Lattice parameter a and density of crystals of the Cu3Au type

We collect here the lattice parameter a and density of 18 crystals of the Cu3Au type. Each value was computed with SevenNet-l3i5 using SevenNet 0.13.0.

| crystal | a (Å) | density (g/cm³) |
|---|---|---|
| FeCo3 | 3.5484 | 8.6 |
| AlCo3 | 3.5731 | 7.4 |
| TaCo3 | 3.6411 | 12.3 |
| Mn3Ge | 3.6551 | 8.1 |
| Mn3Pt | 3.6719 | 12.1 |
| Al3Rh | 3.8719 | 5.3 |
| NiPt3 | 3.8782 | 18.3 |
| TiIr3 | 3.8785 | 17.8 |
| Zn3Mo | 3.8913 | 8.2 |
| CuPt3 | 3.9021 | 18.1 |
| GaPd3 | 3.9296 | 10.6 |
| Pd3Sn | 4.0458 | 11.0 |
| TaAg3 | 4.1498 | 11.7 |
| Nb3Sn | 4.2406 | 8.7 |
| InAg3 | 4.2426 | 9.5 |
| ErTl3 | 4.7621 | 12.0 |
| LaSn3 | 4.8125 | 7.4 |
| ThTl3 | 4.8396 | 12.4 |

Of the crystals listed, ThTl3 has the largest lattice parameter a, at 4.8396 Å. The smallest lattice parameter a belongs to FeCo3, at 3.5484 Å. Knowing the lattice parameter a of a crystal in this table says little about its density. The lattice parameter a is almost identical for Al3Rh (3.8719 Å) and TiIr3 (3.8785 Å). The density, by contrast, is 5.3 g/cm³ for Al3Rh and 17.8 g/cm³ for TiIr3.